For 12 crystals of space group I-4m2 I have computed the Debye temperature, maximum zone-centre phonon frequency without LO shift and elastic constant C44 with MACE-MPA-0, using MACE. The results are collected in the table below.

| crystal | elastic Debye temperature (K) | max. phonon at Γ, no LO shift (cm⁻¹) | C44 (GPa) |
|---|---|---|---|
| Ge5Sn2Pb3 | 153 | 178 | 18 |
| Zr2TiSiO8 | 584 | 901 | 54 |
| TaNbGa2O8 | 496 | 895 | 54 |
| ScNbSi2O8 | 690 | 977 | 79 |
| TaNbB2O8 | 728 | 940 | 140 |
| AlIn2SbAs2 | 230 | 308 | 32 |
| La2ZnMo3O10 | 355 | 620 | 27 |
| TaNbAl2O8 | 508 | 908 | 35 |
| AlB2PN2 | 837 | 649 | 111 |
| In5AsP4 | 265 | 317 | 37 |
| Ga2BSbAs2 | 261 | 386 | 35 |
| ZrHfGe2O8 | 510 | 851 | 77 |

On the whole, crystals with a higher elastic constant C44 also have a higher Debye temperature, although the rule is not without exceptions. Consider Ga2BSbAs2 and La2ZnMo3O10. The elastic constant C44 is 35 GPa for Ga2BSbAs2 and 27 GPa for La2ZnMo3O10, so Ga2BSbAs2 has the higher elastic constant C44. Its Debye temperature, however, is lower: 261 K, as against 355 K. Averaged over the 3 crystals that contain arsenic, the Debye temperature is 252 K. For the remaining crystals the mean is 540 K. A steady fall of the Debye temperature appears in the series TaNbB2O8 728 K, TaNbAl2O8 508 K, TaNbGa2O8 496 K, in which only one element changes, moving down a group. Of the crystals in the table, AlB2PN2 has the highest Debye temperature, 837 K, and Ge5Sn2Pb3 the lowest, 153 K. Some of these crystals exist only on paper, and calculations of this kind cannot settle whether all of them can be made.